### Minimum direct gaps of crystals with the zinc-blende structure

The following 16 crystals with the zinc-blende structure are listed with their minimum direct gaps, as calculated in VASP 6.6.1 with HSE06. Geometry relaxation was done separately, with PBEsol. The mean atomic mass is not a calculated result. It follows from the formula.

| crystal | minimum direct gap (eV) | mean atomic mass (u) |
|---|---|---|
| SiC | 5.760 | 20.0 |
| BP | 4.368 | 20.9 |
| CuI | 2.737 | 95.2 |
| BSb | 3.605 | 66.3 |
| CdS | 2.191 | 72.2 |
| TiC | 1.099 | 29.9 |
| LiI | 5.503 | 66.9 |
| ZnSe | 2.495 | 72.2 |
| MgO | 5.231 | 20.2 |
| ScN | 3.660 | 29.5 |
| BN | 10.608 | 12.4 |
| BAs | 4.147 | 42.9 |
| SnC | 1.671 | 65.4 |
| ZrC | 1.207 | 51.6 |
| BeS | 6.832 | 20.5 |
| MgS | 4.571 | 28.2 |

Minimum direct gap: maximum 10.608 eV (BN), minimum 1.099 eV (TiC). The table shows a tendency toward a smaller minimum direct gap in crystals with a higher mean atomic mass.

Against the tendency: mean atomic mass 95.2 u for CuI and 29.9 u for TiC, minimum direct gap 2.737 eV and 1.099 eV. The minimum direct gap of CuI is thus larger despite its higher mean atomic mass. The 4 crystals that contain carbon have a mean minimum direct gap of 2.434 eV, the others one of 4.662 eV. With only one element changing down its group, the minimum direct gap drops at each step (BN 10.608 eV, BP 4.368 eV, BAs 4.147 eV, BSb 3.605 eV).